# Calculated layer spacing, band gap, mean nearest-neighbour distance and energy above the bulk for sheets that contain sulfur

For 9 sheets that contain sulfur, the layer spacing, band gap, mean nearest-neighbour distance and energy above the bulk were calculated with r2SCAN+D3(BJ), using GPAW, and are collected in the following table.

| crystal | form | layer spacing (Å) | band gap (eV) | mean nearest-neighbour distance (Å) | energy above the bulk (J/m²) |
|---|---|---|---|---|---|
| Hf2SeS3 | 2 layers | 6.012 | 1.2 | 2.5601 | 0.3 |
| MoTeS | 2 layers | 6.663 | 0.0 | 2.5179 | 0.6 |
| Ga2In2SeS3 | 2 layers | 8.081 | 1.9 | 2.3939 | 0.3 |
| SrBiS2F | 2 layers | 14.002 | 0.9 | 2.5514 | 0.6 |
| Ga4SeS3 | 3 layers | 7.849 | 2.1 | 2.3556 | 0.3 |
| HfS2 | 3 layers | 5.894 | 1.6 | 2.5419 | 0.3 |
| NbS2 | 2 layers | 6.118 | 0.0 | 2.4714 | 0.5 |
| VS2 | 4 layers | 5.793 | 0.0 | 2.3406 | 0.5 |
| InS | 3 layers | 8.193 | 1.7 | 2.5184 | 0.3 |

The band gap and the energy above the bulk broadly run in opposite directions: the crystals with a larger band gap mostly have a lower energy above the bulk. Against this tendency, SrBiS2F has a larger band gap than NbS2 (0.9 eV against 0.0 eV) and still a higher energy above the bulk (0.6 J/m² against 0.5 J/m²). Averaged over the 3 crystals that contain selenium, the band gap comes to 1.7 eV. The other crystals give a mean of 0.7 eV.